Using SIESTA, the band gaps were calculated at the PBE level for 8 crystals of space group Pnma, and the values are summarised in the following table. Prior to these calculations, all structures were relaxed with PBEsol. The mean atomic mass given in the table is derived from the composition alone and is not a result of the calculations.

<table>
<tr><th>crystal</th><th>mean atomic mass (u)</th><th>band gap (eV)</th></tr>
<tr><td>LiZnPO4</td><td>23.90</td><td>4.4</td></tr>
<tr><td>LiCdPO4</td><td>30.62</td><td>3.4</td></tr>
<tr><td>Al2O3</td><td>20.39</td><td>3.3</td></tr>
<tr><td>SrZnO2</td><td>46.25</td><td>2.4</td></tr>
<tr><td>LiHgPO4</td><td>43.21</td><td>1.9</td></tr>
<tr><td>CaHfS3</td><td>62.95</td><td>0.5</td></tr>
<tr><td>Ni2Si</td><td>48.49</td><td>0.0</td></tr>
<tr><td>FeB</td><td>33.33</td><td>0.0</td></tr>
</table>

Crystals with a larger band gap generally have a lower mean atomic mass. The comparison of SrZnO2 with FeB runs counter to this trend. Although SrZnO2 has the larger band gap of the two (2.4 eV against 0.0 eV), its mean atomic mass is higher (46.25 u against 33.33 u). In the series LiZnPO4 4.4 eV, LiCdPO4 3.4 eV, LiHgPO4 1.9 eV, in which a single element is replaced by the next one down its group, the band gap decreases at each step.

Measured band gaps are usually larger than those calculated with PBE.